### Lattice parameter a and net spin moment per atom in a set of crystals of space group Im-3m that contain antimony

The lattice parameter a and net spin moment per atom shown here for 6 crystals of space group Im-3m that contain antimony were obtained by calculation, with PBE+U as the method and VASP as the program.

| crystal | a (Å) | net moment per atom (μB) |
|---|---|---|
| Ni3SbF12 | 7.86 | 0.312 |
| Fe3SbF12 | 8.07 | 0.312 |
| Cr3SbF12 | 8.04 | 0.187 |
| V3SbF12 | 8.13 | 0.375 |
| Mn3SbF12 | 8.14 | 0.875 |
| Gd4Rh7Sb6 | 8.84 | 0.000 |

In this set, the lattice parameter a does not follow the net spin moment per atom in any recognisable way. The lattice parameter a spans from 7.86 Å for Ni3SbF12 up to 8.84 Å for Gd4Rh7Sb6.